**Band gap and lattice parameter c for a set of crystals of space group R-3m that contain oxygen**

Calculations with PBE+D3 in CP2K were carried out for 7 crystals of space group R-3m that contain oxygen, and the resulting band gap and lattice parameter c are tabulated below. The column of mean atomic masses was derived from the formulas, not from the calculations.

| crystal | mean atomic mass (u) | band gap (eV) | c (Å) |
|---|---|---|---|
| AlCuO2 | 31 | 1.7 | 17.18 |
| Cs2O | 94 | 0.9 | 20.25 |
| LaAgO2 | 70 | 2.8 | 18.74 |
| AlAgO2 | 42 | 1.4 | 18.53 |
| Ca2O | 32 | 0.0 | 17.82 |
| AlAuO2 | 64 | 0.0 | 18.94 |
| Ba2Ga2HgO6 | 65 | 0.7 | 18.55 |

The largest lattice parameter c in the table is found for Cs2O, at 20.25 Å, and the smallest lattice parameter c for AlCuO2, at 17.18 Å. Crystals with a higher mean atomic mass are generally found to have a larger lattice parameter c as well, although the trend is not followed in every case. An exception to this is found in LaAgO2 and AlAuO2. The mean atomic mass of LaAgO2 is higher (70 u against 64 u), yet its lattice parameter c is smaller, at 18.74 Å compared with 18.94 Å. Along AlCuO2 17.18 Å, AlAgO2 18.53 Å, AlAuO2 18.94 Å, where one element moves down its group while the rest is kept fixed, the lattice parameter c increases steadily.